### Calculated values of electron affinity, ionisation energy and minimum direct gap, films that contain bromine

Values of electron affinity, ionisation energy and minimum direct gap were calculated for 11 films that contain bromine using HSE06@PBE in GPAW and are tabulated here. The crystal structures were relaxed with PBEsol before these calculations.

```
crystal	crystal structure	film	electron affinity (eV)	ionisation energy (eV)	minimum direct gap (eV)
Ca2SbBr(11-20)	P-6m2	7.9 Å	2.41	4.226	2.01
Si3GeBr(010)	–	13 Å, H-capped, Br at the surface	4.51	5.579	1.18
Rb3I2Br(110)	P4/mmm	9.1 Å	1.46	5.706	4.24
AgBi2S3Br(010)	P2_1/m	10.0 Å	3.93	5.978	2.13
Cs2BrCl(11-20)	R-3m	7.5 Å	1.26	6.125	4.86
Ag2IBr(11-20)	R3m	4.5 Å	3.08	6.325	3.24
Rb2IBr(110)	P4/mmm	17.7 Å	1.42	6.432	5.01
Zr3Si3Br2N6F4(010)	–	7 Å, Br at the surface	2.34	6.628	4.29
YTlBr4(010)	Cmmm	10.5 Å	2.91	7.262	4.56
CsSrBr3(100)	Pnma	12.6 Å	2.19	7.501	5.31
CsBrF6(11-20)	R-3	4.0 Å	4.01	8.992	4.98
```

The largest and smallest values of minimum direct gap are found for CsSrBr3(100) (5.31 eV) and Si3GeBr(010) (1.18 eV) respectively. As a rule, the minimum direct gap rises as the ionisation energy rises, although individual crystals deviate. Zr3Si3Br2N6F4(010) is an exception to this: its ionisation energy is higher than that of Cs2BrCl(11-20) (6.628 eV against 6.125 eV), yet its minimum direct gap is smaller (4.29 eV against 4.86 eV).